Calculated density, Poisson's ratio and Young's modulus for crystals of space group R-3m

Using CP2K 2026.2 with LDA, we computed the density, Poisson's ratio and Young's modulus of 10 crystals of space group R-3m. The table summarizes the results.

| crystal | density (g/cm³) | Poisson's ratio | Young's modulus (GPa) |
|---|---|---|---|
| AsP3 | 4.14 | 0.180 | 125 |
| Ge2TeS | 5.80 | 0.194 | 120 |
| Sb2S3 | 4.96 | 0.231 | 79 |
| TiSn3S8 | 4.27 | 0.244 | 71 |
| Sn2TeS | 6.20 | 0.246 | 85 |
| Pb2TeS | 8.49 | 0.254 | 83 |
| La2GeI2 | 5.65 | 0.260 | 37 |
| CdSnAs2 | 7.25 | 0.318 | 84 |
| NiO | 7.39 | 0.364 | 206 |
| AlCd | 6.23 | 0.396 | 45 |

Broadly, a higher density goes with a higher Poisson's ratio in this set. Despite a density of 8.49 g/cm³, higher than the 6.23 g/cm³ of AlCd, Pb2TeS has a Poisson's ratio of 0.254, which is lower than the 0.396 of AlCd. For Sn2TeS and AlCd, the density barely differs (6.20 g/cm³, 6.23 g/cm³), while the Poisson's ratio does (0.246, 0.396). Averaged over the 5 entries that contain sulfur, the Poisson's ratio is 0.234. For the rest it is 0.304.